### Crystals of space group P4/nmm: volumes per atom

Values for volumes per atom of 11 crystals of space group P4/nmm come from PBE calculations run in VASP 6.6.1. Mean atomic mass comes straight from the formula, not from the calculations.

```
crystal,mean atomic mass (u),volume per atom (Å³)
KNaHCl,25,24.27
Al2Cl,30,19.80
ScSi5,31,17.87
ScGaS,49,18.24
Ge2Cl,60,22.18
Si2I,61,24.63
LaNbF2,67,17.41
Mo2Cl,76,18.97
TaWSi4,80,14.19
ZrTaN,95,14.61
In6As,109,27.98
```

In6As tops the table in volume per atom with 27.98 Å³, while TaWSi4 sits at the bottom with 14.19 Å³. I see no consistent link between the volume per atom and the mean atomic mass in these data. Similar volume per atom does not mean similar mean atomic mass: KNaHCl and Si2I have 24.27 Å³ and 24.63 Å³, but 25 u and 61 u. Densities from PBE are usually slightly low, because the volumes it gives are slightly larger than measured.